### Crystals of space group P-3m1 that contain selenium: formation energy, lattice parameter a and maximum atomic spin moment

Here we compare 12 crystals of space group P-3m1 that contain selenium. For each, the table gives the formation energy, lattice parameter a and maximum atomic spin moment. These were calculated with PBE+D3(BJ), using VASP.

| crystal | formation energy (eV/atom) | a (Å) | max. spin moment of an atom (μB) |
|---|---|---|---|
| V2Se2S | -0.3904 | 3.6847 | 1.9 |
| VSn2Se6 | -0.4046 | 3.7306 | 1.4 |
| VSnSe4 | -0.4385 | 3.6504 | 1.3 |
| VSn3Se4S4 | -0.4807 | 3.6592 | 1.3 |
| VTeSe | -0.4857 | 3.4145 | 0.9 |
| VWSe4 | -0.6235 | 3.2855 | 0.8 |
| VWSe2S2 | -0.7914 | 3.2141 | 0.8 |
| VSeS | -0.8417 | 3.2118 | 0.8 |
| Hf2VSnSe8 | -0.8849 | 3.6803 | 1.4 |
| Zr2VSnSe8 | -0.8878 | 3.6922 | 1.4 |
| HfVSe4 | -0.9556 | 3.5570 | 1.2 |
| ZrHf2VSe8 | -1.1374 | 3.6480 | 1.3 |

Crystals with a larger lattice parameter a mostly have a larger maximum atomic spin moment as well. This is a tendency, not a strict rule. Compare VSn2Se6 with V2Se2S. The lattice parameter a of VSn2Se6 is larger, 3.7306 Å against 3.6847 Å. But the maximum atomic spin moment of VSn2Se6 is smaller, 1.4 μB against 1.9 μB. VSn2Se6 has the largest lattice parameter a here, 3.7306 Å. VSeS has the smallest, 3.2118 Å. The lattice parameter a of V2Se2S is 3.6847 Å, and that of Zr2VSnSe8 is 3.6922 Å. These are close. The maximum atomic spin moment is not: 1.9 μB for V2Se2S, 1.4 μB for Zr2VSnSe8. Among the crystals that contain tin, 5 in all, the mean lattice parameter a is 3.6825 Å. Among the remaining ones it is 3.4308 Å.

Not every crystal in this list is known to be makeable. Calculations of this kind do not settle that. A few exist only on paper.